The table lists the band gap and effective electron mass of 11 crystals of four elements, calculated with PW91 in GPAW 26.7.0. Before these calculations, the structures were relaxed with a different method, PBEsol. The column for mean atomic mass is derived from the formula rather than from the calculations.

| crystal | band gap (eV) | mean atomic mass (u) | electron mass (mₑ) |
|---|---|---|---|
| Ca2Mg2OF6 (Pmmn) | 4.8 | 23.5 | 0.52 |
| NaMgHCl2 (P2/m) | 4.3 | 23.8 | 0.45 |
| Sc2AsPO8 (I-4m2) | 4.0 | 27.0 | 0.86 |
| ScAlCu2O4 (P-3m1) | 2.0 | 32.9 | 0.61 |
| Sr2ZrTiO6 (P4/mmm) | 1.9 | 41.0 | 0.67 |
| Li2NbBiO6 (R3) | 1.6 | 41.2 | 0.65 |
| HfGe2SnO8 (I-4) | 2.5 | 47.5 | 0.29 |
| BaSrZr2O6 (Pmm2) | 3.3 | 50.3 | 0.59 |
| Y2CuAgCl8 (P-4) | 2.8 | 52.7 | 1.35 |
| Ca4SbAsSe (P3m1) | 1.2 | 62.3 | 0.82 |
| Al2CdTe2Se2 (Ama2) | 0.6 | 82.8 | 0.21 |

Of the crystals in the table, Y2CuAgCl8 has the largest effective electron mass at 1.35 mₑ, and Al2CdTe2Se2 has the smallest, at 0.21 mₑ. The mean atomic mass does not follow the effective electron mass in any clear way for these crystals.